# Crystals that contain germanium: density, formation energy and mean nearest-neighbour distance

The 12 crystals that contain germanium in the table come with their density, formation energy and mean nearest-neighbour distance. These are PBEsol results from GPAW 26.7.0. Mean atomic masses were not calculated. They were taken from the formulas.

\begin{tabular}{lrrrrr}
\hline
crystal & structure & density (g/cm³) & mean atomic mass (u) & formation energy (eV/atom) & mean nearest-neighbour distance (Å) \\
\hline
Ni6Pd2SiGe7 & Pm & 8.372 & 68.8 & -0.421 & 2.3487 \\
TiTaGe4 & F222 & 9.161 & 86.6 & -0.421 & 2.6206 \\
GeO2 & rutile & 6.106 & 34.9 & -1.761 & 1.8900 \\
Sc2GeSeS3 & Imm2 & 3.892 & 48.2 & -1.358 & 2.5179 \\
GePb3Te3Se & P4/mmm & 7.953 & 144.5 & -0.301 & 3.0296 \\
Si4GeC5 & I-4m2 & 3.796 & 24.5 & -0.116 & 1.9014 \\
Ge3SnTe2Se2 & C2/m & 6.293 & 93.7 & -0.193 & 2.8415 \\
Ta3Ir3SiGe2 & P-6 & 15.719 & 143.7 & -0.518 & 2.5026 \\
Ge2Sn3C & I-4m2 & 5.976 & 85.6 & 0.461 & 2.4500 \\
W5Si9Ge & Imm2 & 10.157 & 83.0 & -0.393 & 2.5937 \\
ZrGe3O8 & P2/m & 5.890 & 36.4 & -2.139 & 1.9216 \\
GeSnTeSe & Pmm2 & 6.043 & 99.5 & -0.208 & 2.8192 \\
\hline
\end{tabular}

In this table, mean atomic mass and mean nearest-neighbour distance tend to rise together. Compare Ta3Ir3SiGe2 (mean atomic mass 143.7 u, mean nearest-neighbour distance 2.5026 Å) with TiTaGe4 (mean atomic mass 86.6 u, mean nearest-neighbour distance 2.6206 Å). Here the crystal with the higher mean atomic mass has the smaller mean nearest-neighbour distance.

The tendency also fails for Ge2Sn3C and Sc2GeSeS3. Ge2Sn3C has a higher mean atomic mass than Sc2GeSeS3 (85.6 u vs. 48.2 u). Its mean nearest-neighbour distance, however, is smaller than that of Sc2GeSeS3 (2.4500 Å vs. 2.5179 Å). GePb3Te3Se has the largest mean nearest-neighbour distance here (3.0296 Å). GeO2 has the smallest (1.8900 Å).

Calculations of this kind do not show whether all of these crystals can be made. Some of them exist only on paper.